## Band gap and minimum optical phonon frequency across crystals of space group P31m that contain nitrogen

The table lists the band gap and minimum optical phonon frequency of 8 crystals of space group P31m that contain nitrogen, calculated with PBEsol in VASP.

| crystal | band gap (eV) | min. optical phonon at Γ (cm⁻¹) |
|---|---|---|
| Sc5AlN6 | 0.583 | 205 |
| Sc2AlGa3N6 | 2.434 | 155 |
| Sc3Al2InN6 | 2.120 | 145 |
| Al5GaAs2N4 | 0.177 | 120 |
| Al6P5N | 1.419 | 109 |
| GaIn5As2N4 | 0.000 | 55 |
| GaSb5As2N4 | 0.000 | 37 |
| Al2Ga3SbAs3N3 | 0.000 | 23 |

In most cases, a crystal with a larger band gap also has a higher minimum optical phonon frequency. Compare Sc3Al2InN6 and Sc5AlN6: the band gap of Sc3Al2InN6 is larger (2.120 eV against 0.583 eV), but its minimum optical phonon frequency is lower (145 cm⁻¹ against 205 cm⁻¹). The band gap averages 0.044 eV among the 4 crystals that contain arsenic and 1.639 eV among the rest. The PBEsol band gaps should be read as underestimates, since they are usually smaller than measured.